The table below lists the calculated change in volume per atom and distance to the site's neighbours of 13 point defects in crystals that contain tin, obtained with r2SCAN in VASP 6.6.1.

```
crystal     crystal structure                      defect  change in volume (%)  mean distance to neighbours (Å)
Si3Sn3N8                  P-6   O-doped, cell of 28 atoms                   1.2                            1.810
Sr3Sn2O7                 Cmcm  Sb-doped, cell of 24 atoms                   1.7                            2.053
BeSnAs2                 I-42d  Si-doped, cell of 32 atoms                  -1.9                            2.410
Ba2TiSnO6               Fm-3m                     16.7% P                  13.4                            2.428
Si3Sn                     R3m                      25% As                  -2.9                            2.479
ZnSnAs2                 I-42d                       25% S                  -1.5                            2.526
ZnSnP2                  I-42d  As-doped, cell of 32 atoms                   2.2                            2.531
GeSn              zinc blende                      25% In                   0.0                            2.638
SiGeSn2                  P3m1                      25% In                  -1.4                            2.770
Sn2Pb3Se4S                R3m                       25% P                  -4.9                            2.885
WSn2                   P6_222                    16.7% Sb                   1.2                            2.973
Li2Sn5                 P4/mbm                      10% Bi                   2.1                            3.149
SrInSn               P6_3/mmc                      25% Hg                  -0.6                            3.161
```

Plotted against each other, distance to the site's neighbours and change in volume per atom would show no clear trend in this table. Reading down the column, Ba2TiSnO6 with 16.7% P has the largest change in volume per atom, 13.4 %, and Sn2Pb3Se4S with 25% P the smallest, -4.9 %. Both Si-doped BeSnAs2 and Ba2TiSnO6 with 16.7% P have close values of distance to the site's neighbours (2.410 Å and 2.428 Å), yet Si-doped BeSnAs2 has a change in volume per atom of -1.9 % and Ba2TiSnO6 with 16.7% P one of 13.4 %.